### Computed volume per atom and density for crystals of space group R3m that contain tellurium

Using the unnamed code, I obtained the volume per atom and density of 11 crystals of space group R3m that contain tellurium at the r2SCAN level. These calculated values are listed in the table.

| crystal | volume per atom (Å³) | density (g/cm³) |
|---|---|---|
| ZnInPTe | 27.1 | 5.2 |
| AlCdSbTe | 32.0 | 5.0 |
| ZrSnTe3 | 38.2 | 5.1 |
| Re3MoTe4S4 | 21.9 | 8.2 |
| MgHgTeSe | 31.0 | 5.8 |
| Tl8Te2SeC4S | 25.7 | 8.3 |
| ZnHgTeS | 27.2 | 6.5 |
| TaRe3Te4S4 | 22.3 | 8.5 |
| Hg2TeSe | 32.5 | 7.8 |
| NbRe3Te4S4 | 22.4 | 8.0 |
| Hg2TeS | 30.7 | 7.6 |

The calculated volume per atom is smallest for Re3MoTe4S4, with 21.9 Å³, and largest for ZrSnTe3, with 38.2 Å³. On the whole, the volume per atom falls as the density rises: where the density is higher, the volume per atom is mostly smaller.

I find a departure from this tendency in Hg2TeSe and ZnInPTe. The density is 7.8 g/cm³ for Hg2TeSe and 5.2 g/cm³ for ZnInPTe, so it is higher for Hg2TeSe, yet the volume per atom of Hg2TeSe, 32.5 Å³, is larger than the 27.1 Å³ of ZnInPTe. Although Hg2TeSe has the larger volume per atom, it is the denser of the two. The reason is that its atoms are heavier on average, with a mean atomic mass of 151.9 u against 84.7 u for ZnInPTe.